The table lists the band gap, volume per atom and density of 7 crystals that contain zirconium, calculated with AM05 in ABINIT 10.8.3. Mean atomic masses come from the chemical formulas, not from the calculations.

```
crystal     structure  band gap (eV)  mean atomic mass (u)  volume per atom (Å³)  density (g/cm³)
BaSrZrSnO6      F-43m            4.3                  53.1                  14.1            6.268
Sr2ZrSnO6       Fm-3m            4.2                  48.1                  13.7            5.821
Ba2ZrSnO6       Fm-3m            4.0                  58.1                  14.4            6.701
BaSrZrTiO6      F-43m            2.4                  46.0                  13.3            5.764
Ba2ZrTiO6       Fm-3m            2.4                  51.0                  13.6            6.234
ZrB2           P6/mmm            0.0                  37.6                  10.0            6.215
ZrN         NiAs type            0.0                  52.6                  11.7            7.439
```

Averaged over the 3 entries that contain tin, the band gap is 4.2 eV. For the rest it is 1.2 eV. Crystals with a larger band gap tend to have a larger volume per atom as well. Compare BaSrZrSnO6 and Ba2ZrSnO6: BaSrZrSnO6 has the larger band gap, 4.3 eV against 4.0 eV, yet its volume per atom of 14.1 Å³ is smaller than the 14.4 Å³ found for Ba2ZrSnO6.

Usually, AM05 gives band gaps smaller than those measured.